For 15 crystals that contain germanium, the table gives the mean nearest-neighbour distance and density, as calculated with PBEsol in Quantum ESPRESSO 7.5. The column of mean atomic mass is derived from the formula alone.

| crystal | mean nearest-neighbour distance (Å) | mean atomic mass (u) | density (g/cm³) |
|---|---|---|---|
| TaNbGe2 (R-3m) | 2.5963 | 104.8 | 9.919 |
| ZnCu2GeSe4 (I-42m) | 2.3853 | 72.6 | 5.643 |
| ZrGeN2 (R-3m) | 2.2763 | 48.0 | 6.306 |
| NaTlGeF6 (F-43m) | 2.0013 | 46.0 | 4.810 |
| GeSn (P2_1) | 2.5858 | 95.7 | 6.382 |
| TiMo3Ge8 (Pm) | 2.5855 | 76.4 | 8.092 |
| GeS2 (I-42d) | 2.2311 | 45.6 | 3.230 |
| Ti3TaSi2Ge2 (Pmmm) | 2.5923 | 65.7 | 7.192 |
| Ge3Te2Se (C2/m) | 2.8499 | 92.0 | 6.306 |
| Hf2SiGeS2 (P-4m2) | 2.5964 | 87.0 | 8.748 |
| Zr2GeSnO8 (Immm) | 1.9782 | 41.8 | 5.884 |
| Si2GeSnO8 (Imm2) | 1.8033 | 31.3 | 5.582 |
| ScTaGe2O6 (Fm-3m) | 2.1373 | 46.7 | 6.129 |
| MnCdGeO4 (Imma) | 1.9779 | 43.4 | 6.048 |
| SiGe3Sn2 (P3m1) | 2.4820 | 80.6 | 5.133 |

The highest density belongs to TaNbGe2, at 9.919 g/cm³. The lowest belongs to GeS2, at 3.230 g/cm³. The density tends to be higher where the mean nearest-neighbour distance is larger. GeS2 and MnCdGeO4 go against this. GeS2 has the larger mean nearest-neighbour distance (2.2311 Å against 1.9779 Å), yet its density is lower: 3.230 g/cm³ against 6.048 g/cm³. Similar mean nearest-neighbour distance, different density: TaNbGe2 has 2.5963 Å and 9.919 g/cm³, Ti3TaSi2Ge2 has 2.5923 Å and 7.192 g/cm³.